Elemental crystals: Young's modulus and elastic constant C11

The values in the following table, the Young's modulus and elastic constant C11 of 10 elemental crystals, were obtained from WC calculations in SIESTA.

| crystal | structure | Young's modulus (GPa) | C11 (GPa) |
|---|---|---|---|
| Ge | diamond | 112 | 113.3 |
| C | diamond | 1103 | 1037.1 |
| Si | P6_3/mmc | 146 | 181.0 |
| As | Pm-3m | 107 | 195.3 |
| In | I4/mmm | 9 | 43.1 |
| C | P6_3/mmc | 1100 | 1165.5 |
| Ta | bcc | 187 | 291.4 |
| Co | fcc | 286 | 324.8 |
| Se | P3_221 | 58 | 51.6 |
| Pb | fcc | 25 | 50.1 |

On the whole, the Young's modulus is higher where the elastic constant C11 is higher, although the rule is not strict. As and Ge provide a counterexample. The elastic constant C11 of As is higher (195.3 GPa against 113.3 GPa), but the Young's modulus of As is lower (107 GPa against 112 GPa). At 1103 GPa, the Young's modulus of C (diamond) is the highest in the table. At the other end stands In, whose Young's modulus of 9 GPa is the lowest.